Table of shear modulus, longitudinal speed of sound, elastic constant C44 and elastic constant C13 for crystals of space group R3

The following table contains calculated values: the shear modulus, longitudinal speed of sound, elastic constant C44 and elastic constant C13 of 11 crystals of space group R3, obtained with PBEsol in VASP.

| crystal | shear modulus (GPa) | longitudinal speed of sound (km/s) | C44 (GPa) | C13 (GPa) |
|---|---|---|---|---|
| ScAl3O6 | 120.0 | 9.7 | 117.1 | 116 |
| AlGa3O6 | 106.2 | 7.9 | 91.1 | 128 |
| YScAlInO6 | 80.3 | 7.1 | 82.5 | 95 |
| YAlGaInO6 | 82.9 | 6.7 | 78.2 | 88 |
| Co3IrSi4 | 107.0 | 6.7 | 106.2 | 174 |
| LaY2AlO6 | 68.2 | 6.4 | 53.5 | 80 |
| MgZnSn2O6 | 64.3 | 6.3 | 50.7 | 91 |
| AlGa3S6 | 37.0 | 6.0 | 27.5 | 55 |
| Hf3Si3N8 | 76.4 | 5.9 | 72.8 | 86 |
| AlGa3Se6 | 24.3 | 4.4 | 16.9 | 45 |
| KLiTa2O6 | 26.6 | 4.0 | 12.0 | 16 |

The highest longitudinal speed of sound is found for ScAl3O6 and the lowest for KLiTa2O6. As the elastic constant C44 increases, the longitudinal speed of sound mostly increases too. Not every pair follows this pattern. For Hf3Si3N8 the elastic constant C44 is 72.8 GPa and for MgZnSn2O6 it is 50.7 GPa, so Hf3Si3N8 has the higher elastic constant C44, yet the longitudinal speed of sound of Hf3Si3N8, 5.9 km/s, is lower than the 6.3 km/s of MgZnSn2O6.